Calculated Fermi velocity and density of states near the Fermi level for crystals that contain copper

For 8 crystals that contain copper, the Fermi velocity and density of states near the Fermi level were calculated with WC, using FLEUR MaX-R8.1, and are listed in the table. Before these calculations, all structures were relaxed with PBEsol. The mean atomic mass in the table follows from the chemical formula alone.

```
crystal                mean Fermi velocity (×10⁵ m/s)  mean atomic mass (u)  DOS within 0.2 eV of the Fermi level (states/eV per atom)
ScCu2 (I4/mmm)                                   5.00                    57                                                      0.389
CuAu (Amm2)                                     11.55                   130                                                      0.256
Li2CuP (Heusler)                                 5.30                    27                                                      0.292
AlNiCu (half-Heusler)                            7.17                    50                                                      0.532
Al2Cu (antifluorite)                            11.32                    39                                                      0.281
Cu2AuSn (F-43m)                                 10.81                   111                                                      0.238
Ni2CuSn (Heusler)                                6.23                    75                                                      0.539
Ti2CuAu (P4mm)                                   3.92                    89                                                      0.554
```

- The density of states near the Fermi level ranges from 0.238 states/eV per atom for Cu2AuSn to 0.554 states/eV per atom for Ti2CuAu.
- As a rule, the density of states near the Fermi level is lower where the Fermi velocity is higher, though the trend is not strict.
- Compare AlNiCu with Li2CuP: the Fermi velocity is 7.17 ×10⁵ m/s for AlNiCu and 5.30 ×10⁵ m/s for Li2CuP, so AlNiCu has the higher Fermi velocity. Its density of states near the Fermi level, however, is higher, 0.532 states/eV per atom against 0.292 states/eV per atom.
- Ni2CuSn and ScCu2 likewise depart from the pattern. The Fermi velocity is higher for Ni2CuSn (6.23 ×10⁵ m/s) than for ScCu2 (5.00 ×10⁵ m/s), whereas the density of states near the Fermi level is higher for Ni2CuSn (0.539 states/eV per atom) than for ScCu2 (0.389 states/eV per atom).